The lattice parameter c, density, mean nearest-neighbour distance and lattice parameter b of crystals of space group C2/c that contain oxygen as calculated

The table below lists the lattice parameter c, density, mean nearest-neighbour distance and lattice parameter b of 7 crystals of space group C2/c that contain oxygen, as I calculated them with LAK in VASP.

```
crystal,c (Å),density (g/cm³),mean nearest-neighbour distance (Å),b (Å)
TaPO5,7.441,5.50,1.64,7.2798
NbPO5,7.440,3.83,1.64,7.2853
VPO5,7.026,3.43,1.61,7.1051
Nb2O5,5.682,5.00,1.88,4.9592
Ta2O5,5.586,8.57,1.89,4.8933
SbO2,5.453,6.47,2.00,4.8941
V2O5,5.374,4.14,1.72,4.6806
```

- I find that a larger mean nearest-neighbour distance usually goes with a higher density here.
- One deviation concerns V2O5 and TaPO5: with 1.72 Å against 1.64 Å, V2O5 has the larger mean nearest-neighbour distance, yet its density, 4.14 g/cm³, is lower than the 5.50 g/cm³ of TaPO5.
- The density of Nb2O5 is 5.00 g/cm³ and that of Ta2O5 is 8.57 g/cm³, although the mean nearest-neighbour distance of the two hardly differs (1.88 Å and 1.89 Å).
- One element changes down its group in V2O5 4.14 g/cm³, Nb2O5 5.00 g/cm³, Ta2O5 8.57 g/cm³, and each time the density goes up.
- The density ranges from 3.43 g/cm³ for VPO5 to 8.57 g/cm³ for Ta2O5.